Values of density of states near the Fermi level and defect formation energy for tantalum vacancies

Below are 11 tantalum vacancies. Their density of states near the Fermi level and defect formation energy come from calculations with PBE, run in VASP.

| crystal | crystal structure | defect | DOS within 0.4 eV of the Fermi level (states/eV per atom) | defect formation energy (eV) |
|---|---|---|---|---|
| ZrTaC2 | P4/mmm | Ta vacancy, cell of 31 atoms | 0.24 | 5.63 |
| TiTaC2 | P4/mmm | Ta vacancy, cell of 31 atoms | 0.27 | 6.38 |
| HfTaNbC3 | P3m1 | Ta vacancy, cell of 23 atoms | 0.28 | 5.72 |
| Ta2Nb2CN3 | P3m1 | Ta vacancy (next to 3 C and 3 N), cell of 31 atoms | 0.29 | 3.84 |
| TaWSi4 | C2/m | Ta vacancy, cell of 35 atoms | 0.29 | 4.08 |
| Ta10Si3Ge3 | Fmm2 | Ta vacancy (next to 2 Ge, 3 Si and 6 Ta), cell of 31 atoms | 0.37 | 2.60 |
| TaNbC | P3m1 | Ta vacancy, cell of 26 atoms | 0.47 | 4.92 |
| TiTaSi2 | Immm | Ta vacancy, +1% biaxial strain in the (010) plane, cell of 31 atoms | 0.56 | 1.80 |
| TaNbC2 | P-6m2 | Ta vacancy, cell of 35 atoms | 0.60 | 4.08 |
| TaNbN | P4/nmm | Ta vacancy, cell of 23 atoms | 0.67 | 2.00 |
| TaNbCo4 | F-43m | Ta vacancy, cell of 23 atoms | 1.47 | 2.38 |

The highest density of states near the Fermi level in this set belongs to the Ta vacancy in TaNbCo4, and the lowest density of states near the Fermi level belongs to the Ta vacancy in ZrTaC2. Their values are 1.47 states/eV per atom and 0.24 states/eV per atom. Sorting the rows by density of states near the Fermi level reveals a pattern. Crystals whose density of states near the Fermi level is higher tend to have a defect formation energy that is lower, though not in every case. The tendency does not hold everywhere. Take the Ta vacancy in TaNbC and the Ta vacancy in Ta2Nb2CN3. The density of states near the Fermi level of the Ta vacancy in TaNbC is 0.47 states/eV per atom and that of the Ta vacancy in Ta2Nb2CN3 is 0.29 states/eV per atom, so the Ta vacancy in TaNbC has the higher density of states near the Fermi level. Even so, the defect formation energy of the Ta vacancy in TaNbC is higher than that of the Ta vacancy in Ta2Nb2CN3, 4.92 eV compared with 3.84 eV. Averaged over the 6 crystals that contain carbon, the density of states near the Fermi level is 0.36 states/eV per atom. Averaged over all other crystals, it is 0.67 states/eV per atom. All defects here carry no charge, and their energies refer to atoms exchanged with the pure elements.